# Table of elastic constant C33 and density for crystals that contain arsenic

Using UPET 0.3.1 with PET-MAD-S 1.6, the elastic constant C33 and density were calculated for 14 crystals that contain arsenic. The table shows the results.

\begin{tabular}{lrrr}
\hline
crystal & structure & C33 (GPa) & density (g/cm³) \\
\hline
LiAs & P4/mmm & 87.11 & 4.23 \\
Hg2AsI & R3m & 39.99 & 7.30 \\
AlB4As5 & R3m & 282.87 & 4.81 \\
Li4AsF & R-3m & 79.65 & 2.54 \\
In3SbAs2 & I-4m2 & 71.33 & 5.59 \\
Al2GaBiAs2 & I-4m2 & 91.81 & 5.19 \\
Al2Ga2B3As7 & I-4m2 & 167.41 & 4.77 \\
LuCuHgAs2 & P3m1 & 98.11 & 8.95 \\
Hf3Ru3As2P & P-6 & 290.46 & 12.00 \\
Al4GaSbAs4 & R3m & 131.50 & 4.14 \\
InB2Sb2As & I-4m2 & 71.90 & 5.73 \\
Ag4AsF & R-3m & 168.14 & 8.40 \\
Zn2Pb2As3P & R3m & 105.45 & 6.40 \\
Al2GaBAs4 & P3m1 & 192.50 & 4.38 \\
\hline
\end{tabular}

Comparing the elastic constant C33 with the density does not reveal any clear pattern here. Looking at the elastic constant C33 column, the highest value belongs to Hf3Ru3As2P (290.46 GPa) and the lowest to Hg2AsI (39.99 GPa).